## Calculated lattice parameter a, formation energy and Fermi velocity in crystals of the NiAs type

This table covers 11 crystals of the NiAs type. For each crystal it gives lattice parameter a, formation energy and Fermi velocity, as calculated with LDA in SIESTA.

<table>
<tr><th>crystal</th><th>a (Å)</th><th>formation energy (eV/atom)</th><th>mean Fermi velocity (×10⁵ m/s)</th></tr>
<tr><td>AlSb</td><td>4.05</td><td>-0.01</td><td>7.315</td></tr>
<tr><td>ZnPt</td><td>3.64</td><td>-0.10</td><td>5.419</td></tr>
<tr><td>AuSn</td><td>4.31</td><td>-0.12</td><td>11.706</td></tr>
<tr><td>SbS</td><td>3.56</td><td>-0.15</td><td>9.133</td></tr>
<tr><td>LiBi</td><td>4.40</td><td>-0.23</td><td>6.594</td></tr>
<tr><td>HgS</td><td>3.80</td><td>-0.27</td><td>4.443</td></tr>
<tr><td>PdTe</td><td>4.17</td><td>-0.30</td><td>5.984</td></tr>
<tr><td>PtSn</td><td>4.12</td><td>-0.50</td><td>9.855</td></tr>
<tr><td>VP</td><td>3.07</td><td>-0.93</td><td>2.570</td></tr>
<tr><td>VS</td><td>3.11</td><td>-1.25</td><td>3.790</td></tr>
<tr><td>ZrN</td><td>3.15</td><td>-2.37</td><td>4.712</td></tr>
</table>

The table shows a tendency. As the Fermi velocity grows, the lattice parameter a mostly grows as well. The tendency fails for SbS and PdTe. The Fermi velocity is 9.133 ×10⁵ m/s for SbS and 5.984 ×10⁵ m/s for PdTe. The lattice parameter a is 3.56 Å for SbS and 4.17 Å for PdTe, so that of SbS is smaller.